I ran PBE calculations in VASP 6.6.1 for 6 crystals that contain strontium and collected their density, Debye temperature and birefringence in the table below.

| crystal | density (g/cm³) | elastic Debye temperature (K) | birefringence, extraordinary less ordinary index |
|---|---|---|---|
| Sr2ZrTiO6 (Fm-3m) | 5.11 | 600 | 0.000 |
| BaSr2Ti2SnO9 (P3m1) | 5.70 | 577 | -0.025 |
| SrZrO3 (cubic perovskite) | 5.18 | 564 | 0.000 |
| Sr2CaO3 (P-3m1) | 4.43 | 474 | 0.001 |
| BaSrSO (R3m) | 4.56 | 251 | 0.002 |
| Ba3SrCl4F4 (I4mm) | 4.30 | 240 | -0.013 |

BaSr2Ti2SnO9 has the highest density in the table, at 5.70 g/cm³, and Ba3SrCl4F4 the lowest density, at 4.30 g/cm³. Density and Debye temperature broadly move together. Most crystals with a higher density also have a higher Debye temperature. I find that BaSr2Ti2SnO9 and Sr2ZrTiO6 break the tendency. BaSr2Ti2SnO9 has the higher density (5.70 g/cm³ to 5.11 g/cm³), while its Debye temperature, 577 K, is lower than that of Sr2ZrTiO6, 600 K. PBE usually gives volumes slightly larger than measured, and so densities slightly too low. I cannot judge from these calculations whether each of these crystals can be made. Some exist only as calculated structures on paper.